Density of states near the Fermi level and maximum shift of a host atom of point defects in crystals that contain sulfur

Calculations with PBEsol in VASP 6.6.1 supplied the density of states near the Fermi level and maximum shift of a host atom shown for the 6 point defects in crystals that contain sulfur in this table.

```
crystal	crystal structure	defect	DOS within 0.4 eV of the Fermi level (states/eV per atom)	max. shift of a host atom (Å)
Ta3SnS6	P6_3/mcm	Ta vacancy (site 2 of 2), cell of 39 atoms	0.35	0.46
TlNi2S2	I4/mmm	Ni-on-S antisite, cell of 25 atoms	0.89	0.49
Mn2SO	R-3m	Mn vacancy, cell of 27 atoms	0.54	0.20
NiS	NiAs type	Ni interstitial, cell of 37 atoms	0.69	1.16
MoS3	Imma	Mo vacancy, cell of 31 atoms	0.58	0.34
Cd2SeS	R-3m	S vacancy, cell of 27 atoms	0.13	0.22
```

- No crystal here exceeds the Ni interstitial in NiS in maximum shift of a host atom, and none falls below the Mn vacancy in Mn2SO, whose value of 0.20 Å compares with 1.16 Å for the Ni interstitial in NiS.
- There is a broad tendency for the density of states near the Fermi level to follow the maximum shift of a host atom, so that a larger maximum shift of a host atom mostly comes with a higher density of states near the Fermi level.
- Among the crystals that break the pattern are the Ta vacancy in Ta3SnS6 and the Mn vacancy in Mn2SO, where a larger maximum shift of a host atom for the Ta vacancy in Ta3SnS6 (0.46 Å against 0.20 Å) goes with a lower density of states near the Fermi level (0.35 states/eV per atom against 0.54 states/eV per atom).